### Worked example: mean nearest-neighbour distance, density and formation energy of crystals that contain lead

The table below lists the mean nearest-neighbour distance, density and formation energy of 13 crystals that contain lead. All values were calculated with PET-OMat-S in UPET.

\begin{tabular}{lrrrr}
\hline
crystal & structure & mean nearest-neighbour distance (Å) & density (g/cm³) & formation energy (eV/atom) \\
\hline
Cs2CdPbBr6 & P4/mmm & 3.09 & 4.504 & -1.41 \\
CaPbTe2 & R-3m & 3.23 & 6.069 & -1.02 \\
Pb7Te6Se & C2/m & 3.22 & 7.851 & -0.43 \\
CdSn2Pb3Te4Se2 & Cmmm & 3.11 & 7.133 & -0.37 \\
CdW6PbSe6 & P-6 & 2.75 & 10.129 & -0.17 \\
Zn2PbAsP & P4mm & 2.61 & 6.095 & -0.04 \\
K2PbP3 & R-3m & 3.11 & 4.277 & 0.03 \\
Si3Pb3N8 & C2 & 1.83 & 7.226 & 0.10 \\
CuPbBi2 & P4/mmm & 3.12 & 10.644 & 0.18 \\
Zn2CdPb & F-43m & 3.08 & 8.345 & 0.20 \\
InFe2Pb & Imm2 & 2.67 & 9.522 & 0.21 \\
LaRu3Pb2 & P6/mmm & 2.85 & 11.100 & 0.22 \\
FeCoCuPb & F-43m & 2.68 & 10.817 & 0.43 \\
\hline
\end{tabular}

The lowest formation energy in this set, −1.41 eV/atom, belongs to Cs2CdPbBr6, and the highest formation energy, 0.43 eV/atom, belongs to FeCoCuPb. It can be seen that density and formation energy mostly rise together: the crystals with a higher density usually have a higher formation energy. Not all crystals follow the trend, as Pb7Te6Se and K2PbP3 show. The density is higher for Pb7Te6Se (7.851 g/cm³ versus 4.277 g/cm³), but the formation energy of Pb7Te6Se, −0.43 eV/atom, is lower than that of K2PbP3, 0.03 eV/atom. Another exception is seen when CdW6PbSe6 is compared with Si3Pb3N8. Although the density of CdW6PbSe6 is higher (10.129 g/cm³ versus 7.226 g/cm³), the formation energy of CdW6PbSe6 is lower, with −0.17 eV/atom against 0.10 eV/atom. The density of CaPbTe2 (6.069 g/cm³) is close to that of Zn2PbAsP (6.095 g/cm³). Their formation energy, however, differs clearly, with −1.02 eV/atom for CaPbTe2 against −0.04 eV/atom for Zn2PbAsP.

Calculations like these are not able to show that every one of these crystals can be made. A number of them exist only on paper.